# The volume per atom, density and band gap of crystals of space group I4mm that contain oxygen

In this table you will find 6 crystals of space group I4mm that contain oxygen. I computed their volume per atom, density and band gap with LDA, running SIESTA 5.4.2. One column differs from the others: the mean atomic mass is given by the formula, not by the calculations.

```
crystal   mean atomic mass (u)  volume per atom (Å³)  density (g/cm³)  band gap (eV)
ZrWO5                     50.7                  19.2             4.40           1.21
CuSn7O8                   63.9                  16.5             6.43           0.00
BaSrMoO4                  55.0                  14.2             6.42           0.00
CrW3O12                   49.7                  13.2             6.26           0.00
TiWO5                     44.5                  17.0             4.34           0.56
HfWO5                     63.2                  18.8             5.57           1.32
```

- As a rough rule, the larger the band gap, the larger the volume per atom, with some exceptions.
- Compare HfWO5 and ZrWO5. The band gap is 1.32 eV for HfWO5 and 1.21 eV for ZrWO5, the volume per atom 18.8 Å³ and 19.2 Å³. Here the crystal with the larger band gap has the smaller volume per atom, contrary to the trend.
- Along TiWO5 17.0 Å³, ZrWO5 19.2 Å³, HfWO5 18.8 Å³, as the changing element moves down its group, the volume per atom shows no steady rise or fall.

With LDA, calculated band gaps tend to come out smaller than measured ones. With LDA, volumes tend to come out slightly smaller than measured ones, which makes the densities slightly too high.